**Overview of maximum atomic spin moment, degree of spin polarisation near the Fermi level and density of states near the Fermi level in crystals of space group Pmm2**

Each of the 6 crystals of space group Pmm2 in the table was calculated with PBE+U in GPAW, and the columns give the resulting maximum atomic spin moment, degree of spin polarisation near the Fermi level and density of states near the Fermi level. These calculations start from structures relaxed with another method, PBEsol.

| crystal | max. spin moment of an atom (μB) | degree of spin polarisation (%) | DOS within 0.2 eV of the Fermi level (states/eV per atom) |
|---|---|---|---|
| VCuTeSe | 2.1 | 97.35 | 0.1 |
| VCuSeS | 2.0 | 99.99 | 0.1 |
| VCuSeO | 1.9 | 92.97 | 0.0 |
| NiAg2GeO4 | 1.5 | 39.83 | 0.2 |
| InCuSn2O6 | 0.2 | 81.58 | 0.2 |
| GaCuSn2O6 | 0.1 | 72.65 | 0.1 |

The maximum atomic spin moment ranges from 0.1 μB for GaCuSn2O6 to 2.1 μB for VCuTeSe. In this table, maximum atomic spin moment and degree of spin polarisation near the Fermi level tend to rise together. Compare VCuTeSe and VCuSeS: the maximum atomic spin moment is 2.1 μB for VCuTeSe and 2.0 μB for VCuSeS, yet the degree of spin polarisation near the Fermi level of VCuTeSe, 97.35 %, is lower than that of VCuSeS, 99.99 %. The 3 crystals that contain selenium have a mean maximum atomic spin moment of 2.0 μB, the others a mean of 0.6 μB.